# Crystals that contain sulfur: calculated band gaps

We computed the band gaps of 20 crystals that contain sulfur with PBEsol in Quantum ESPRESSO 7.5. The values are listed below. The crystal structures used here had been relaxed beforehand with PBE. Unlike the other columns, the mean atomic mass does not come from the calculations but simply from the formula.

```
crystal               band gap (eV)  mean atomic mass (u)
Sr2SO (R-3m)                  2.357                 55.82
La2PbS4 (I-42d)               2.079                 87.61
ZnS (P6_3mc)                  1.903                 48.72
Hf2S3O (P2_1)                 1.280                 78.19
CdS (P6_3mc)                  0.899                 72.23
Zn3Pb3TeSe3S2 (P31m)          0.868                103.86
AlInS3 (P6_3/mmc)             0.854                 47.60
Y2Te2S (P-6m2)                0.702                 93.01
Pb5Te2SeS2 (I4mm)             0.623                143.43
Ge3SnTe2SeS (Pm)              0.518                 87.85
BaAg2SnS4 (I222)              0.400                 75.00
NaBS2 (Pmc2_1)                0.369                 24.48
Pb6SeS5 (P2/m)                0.347                123.54
CoNiSeS (P-6m2)               0.000                 57.16
Li6CS (P-6m2)                 0.000                 10.71
Hg5SeS4 (R3m)                 0.000                121.02
TaNbS5 (Cmcm)                 0.000                 62.02
Hg2SeS (P-4m2)                0.000                128.05
Zn5Hg2SeS6 (R3m)              0.000                 71.39
HgS (P6_3mc)                  0.000                116.33
```

Knowing the band gap of a crystal in this set tells one little about its mean atomic mass.